### Calculation of mean nearest-neighbour distance and surface energy for films that contain aluminium

Below, 17 films that contain aluminium are listed together with their mean nearest-neighbour distance and surface energy, which were obtained from EAM calculations in LAMMPS.

```
crystal          crystal structure    film  mean nearest-neighbour distance (Å)  surface energy (J/m²)
AlCoNi(11-20)                 P3m1   3.9 Å                                2.456                  2.897
MgAl2(010)                    Cmmm   6.3 Å                                2.827                  0.723
Ti2AlCu(001)                P2_1/m   7.5 Å                                2.641                  1.615
AlCoAgPt(110)                F-43m   4.3 Å                                2.599                  1.233
AlCo(110)                CsCl type   5.9 Å                                2.393                  2.832
Al6Ni(11-20)                  R-3m   4.2 Å                                2.682                  1.218
Al4Cu3(100)                   C2/m   4.3 Å                                2.522                  1.183
AlCu3Pt4(100)               I4/mmm   3.9 Å                                2.589                  2.357
Al2CoNi2(010)                 Imm2   7.0 Å                                2.426                  2.378
AlNiCu(11-20)                 P3m1   4.0 Å                                2.518                  1.615
Al7Cu(010)                    Cmmm  11.5 Å                                2.640                  1.052
Al4Ag(100)                    C2/m   4.1 Å                                2.777                  1.128
TaAl3(100)                  I4/mmm   9.7 Å                                2.726                  1.047
AlNi(11-20)                   R-3m   6.8 Å                                2.471                  1.732
ZrAl2(10-10)              P6_3/mmc   9.1 Å                                2.783                  1.164
Al3Cu3Ag(11-20)                R3m   6.9 Å                                2.614                  1.254
Al2CuAg2(010)                 Immm   3.9 Å                                2.723                  1.167
```

For MgAl2(010) a mean nearest-neighbour distance of 2.827 Å was obtained, the largest in the set, and for AlCo(110) one of 2.393 Å, the smallest. Where the surface energy is higher, the mean nearest-neighbour distance is mostly smaller. An exception is found in Ti2AlCu(001) and Al4Cu3(100): the surface energy of Ti2AlCu(001) is higher (1.615 J/m² against 1.183 J/m²), yet its mean nearest-neighbour distance is larger (2.641 Å against 2.522 Å).